## Table of effective electron mass and band gap for crystals that contain magnesium

This table gives 7 crystals that contain magnesium with their effective electron mass and band gap, calculated in VASP with PBEsol.

| crystal | structure | electron mass (mₑ) | band gap (eV) |
|---|---|---|---|
| Mg3Zn3Se4S2 | Pmn2_1 | 0.16 | 1.96 |
| Mg3SO2 | P-3m1 | 0.28 | 0.40 |
| KMg2InS4 | I-42m | 0.25 | 2.29 |
| MgZnGe2O6 | C2/c | 0.31 | 2.37 |
| CsMg4AsN2 | P4/mmm | 0.11 | 0.35 |
| MgTiGeO5 | Amm2 | 1.03 | 2.69 |
| Mg4Te3Se | R3m | 0.19 | 1.88 |

A larger band gap generally goes with a larger effective electron mass here, though not in every case. Mg3Zn3Se4S2 and Mg3SO2 go against this: Mg3Zn3Se4S2 has the larger band gap (1.96 eV against 0.40 eV) but the smaller effective electron mass (0.16 mₑ against 0.28 mₑ). Effective electron mass spans from 0.11 mₑ for CsMg4AsN2 to 1.03 mₑ for MgTiGeO5.

Band gaps from PBEsol are usually smaller than measured ones.